Calculated electron affinity and band gap for films with (110) faces

The table listed the electron affinity and band gap of 9 films with (110) faces, calculated with HSEsol in VASP 6.6.1. The crystal structures had been relaxed beforehand with LDA.

```
crystal         crystal structure                    film  electron affinity (eV)  band gap (eV)
RbKCl2(110)                P4/mmm                   9.4 Å                   0.959            6.1
InSb(110)             zinc blende                  18.2 Å                   3.846            1.1
ScAlN2(110)                     –  8 Å, Sc at the surface                   1.709            2.5
SnS2(110)                   I-42d                   7.6 Å                   4.614            2.3
ScAl2GaN4(110)                  –  8 Å, Ga at the surface                   3.232            2.3
YScAl2N4(110)                   –   8 Å, Y at the surface                   1.470            0.9
LuScAl2N4(110)                  –  8 Å, Lu at the surface                   1.508            1.6
SiO2(110)                  C222_1                   4.3 Å                   2.326            7.4
ZnSnSb2(110)                I-42d                   4.4 Å                   4.225            1.0
```

The largest electron affinity was calculated for SnS2(110), at 4.614 eV, and the smallest electron affinity for RbKCl2(110), at 0.959 eV. The band gap and the electron affinity showed no evident connection among these crystals. Taken separately, the 4 crystals that contain scandium averaged 1.980 eV in electron affinity, while the others averaged 3.194 eV.